The calculations covered 12 crystals of two elements. They were done in the unnamed code with PBEsol. The table records the product of resistivity and mean free path and mean nearest-neighbour distance for each.

| crystal | resistivity × mean free path (×10⁻¹⁶ Ω m²) | mean nearest-neighbour distance (Å) |
|---|---|---|
| HfRh3 (Cu3Au type) | 7.040 | 2.754 |
| AlCu3 (P4/mmm) | 7.084 | 2.550 |
| TiW3 (Cmmm) | 7.506 | 2.718 |
| Ag2Pt (CdI2 type) | 9.375 | 2.794 |
| TaRh3 (Cu3Au type) | 9.767 | 2.720 |
| LiPd (WC type) | 10.256 | 2.610 |
| Ag3Pt (I4/mmm) | 11.262 | 2.825 |
| RuO2 (rutile) | 11.646 | 1.933 |
| NbAu2 (I4/mmm) | 12.881 | 2.816 |
| ZrTi (WC type) | 14.088 | 3.002 |
| NbSi2 (Fddd) | 17.444 | 2.545 |
| Zr3C2 (R-3m) | 21.968 | 2.270 |

The product of resistivity and mean free path was largest for Zr3C2 (21.968 ×10⁻¹⁶ Ω m²) and smallest for HfRh3 (7.040 ×10⁻¹⁶ Ω m²). Product of resistivity and mean free path and mean nearest-neighbour distance showed no clear relation in this table.